**Overview of longitudinal speed of sound, Young's modulus, maximum zone-centre phonon frequency without LO shift and Debye temperature in crystals of three elements**

The table below lists the longitudinal speed of sound, Young's modulus, maximum zone-centre phonon frequency without LO shift and Debye temperature of 7 crystals of three elements, all calculated with Stillinger-Weber in LAMMPS 22 Jul 2025.

```
crystal	longitudinal speed of sound (km/s)	Young's modulus (GPa)	max. phonon at Γ, no LO shift (cm⁻¹)	elastic Debye temperature (K)
ZnCd3Se4 (Cm)	4.2	80.1	303	263.04
ZnHgSe2 (Cm)	3.6	59.6	313	204.12
Hg2SeS (P3m1)	3.3	57.0	339	182.68
ZnHg5Te6 (P31m)	2.9	41.2	250	147.05
Cd7HgSe8 (P3m1)	3.9	74.6	259	241.19
Zn5TeSe4 (R3m)	4.7	82.7	329	280.68
Hg5Se2S3 (Cm)	3.4	58.6	344	186.38
```

There is no pair of crystals here whose order by longitudinal speed of sound differs from their order by Young's modulus. Of all entries, ZnHg5Te6 has the lowest Young's modulus and Zn5TeSe4 the highest, at 41.2 GPa and 82.7 GPa respectively.